Listed below are 12 crystals of two elements and their density, Fermi velocity and mean nearest-neighbour distance, each computed in VASP 6.6.1 with SCAN.

| crystal | density (g/cm³) | mean Fermi velocity (×10⁵ m/s) | mean nearest-neighbour distance (Å) |
|---|---|---|---|
| TmN (rock salt) | 11.0 | 1.05 | 2.40 |
| TiCu (P4/nmm) | 6.7 | 3.87 | 2.57 |
| Hf2Co (antifluorite) | 12.3 | 4.16 | 2.63 |
| HfSi2 (fluorite) | 6.5 | 4.40 | 2.69 |
| PO2 (fluorite) | 4.0 | 5.21 | 2.04 |
| AuS (zinc blende) | 8.9 | 5.90 | 2.41 |
| NiBi (NiAs type) | 11.7 | 6.45 | 2.67 |
| PbC3 (P-4m2) | 8.4 | 7.44 | 1.85 |
| AlCu (CsCl type) | 5.9 | 9.41 | 2.54 |
| Mg2Pt (antifluorite) | 6.9 | 9.97 | 2.67 |
| TaC (rock salt) | 14.6 | 10.06 | 2.22 |
| InSb (rock salt) | 7.1 | 10.57 | 3.03 |

Within this set, the mean nearest-neighbour distance cannot be inferred from the Fermi velocity in any clear way.